The table below lists the mean nearest-neighbour distance, density and band gap of 8 crystals that contain silicon, calculated at the vdW-DF level with SIESTA. The mean atomic mass is not a calculated result: it follows directly from the chemical formula.

| crystal | structure | mean nearest-neighbour distance (Å) | density (g/cm³) | band gap (eV) | mean atomic mass (u) |
|---|---|---|---|---|---|
| Si3N4 | Fd-3m | 1.84 | 3.84 | 3.407 | 20 |
| ZnSiN2 | R3m | 1.81 | 4.52 | 0.662 | 30 |
| SiO2 | P3_221 | 1.64 | 2.64 | 5.794 | 20 |
| Si3N4 | P6_3/m | 1.76 | 3.06 | 4.256 | 20 |
| Mg2Si | antifluorite | 2.78 | 1.92 | 0.406 | 26 |
| Mg4SiGe | P4/mmm | 2.80 | 2.43 | 0.430 | 33 |
| SiC3 | Imm2 | 1.65 | 3.14 | 1.103 | 16 |
| Si2SnO6 | C2 | 1.69 | 3.52 | 2.885 | 30 |

Of the crystals listed, SiO2 has the largest band gap (5.794 eV) and Mg2Si the smallest (0.406 eV). Crystals whose mean nearest-neighbour distance is larger mostly show a smaller band gap. Si3N4 (Fd-3m) and SiC3 are an exception: the mean nearest-neighbour distance of Si3N4 (Fd-3m) is larger (1.84 Å against 1.65 Å), but its band gap of 3.407 eV is larger than that of SiC3 (1.103 eV).